### Table of volume per atom and band gap on the k-point mesh for crystals of four elements

For 12 crystals of four elements, volume per atom and band gap on the k-point mesh were computed using PBE+U in VASP 6.6.1, and the results are collected below. Gaps under 0.1 eV are given as zero.

| crystal | volume per atom (Å³) | gap on the k-point mesh (eV) |
|---|---|---|
| CaEu2Ga3Si3 (P6_3/mmc) | 22.82 | 0.0 |
| CoNi2SbO6 (R3) | 10.29 | 1.7 |
| CaLaCrO4 (Cmcm) | 13.12 | 3.0 |
| Mn2Zn2Ga2O7 (P6_3/mmc) | 12.25 | 0.0 |
| Rb2KFeF6 (Fm-3m) | 18.41 | 4.2 |
| NaSrFe2F7 (Imma) | 14.30 | 3.3 |
| Mg2V2CdO8 (P2_1/c) | 15.16 | 3.4 |
| GdLu4Ni19B6 (P6/mmm) | 11.91 | 0.0 |
| Na3Tl3FeO4 (P6_3mc) | 18.54 | 0.0 |
| Ba2CrAsO6 (Fm-3m) | 12.64 | 0.8 |
| Mg2MnRuO6 (P2_1/c) | 10.30 | 0.0 |
| Sr2VRhO6 (Fm-3m) | 12.04 | 0.2 |

No clear relation between volume per atom and band gap on the k-point mesh shows up in this table.

Calculations of this kind do not show whether all of these crystals can be made. Some exist only on paper.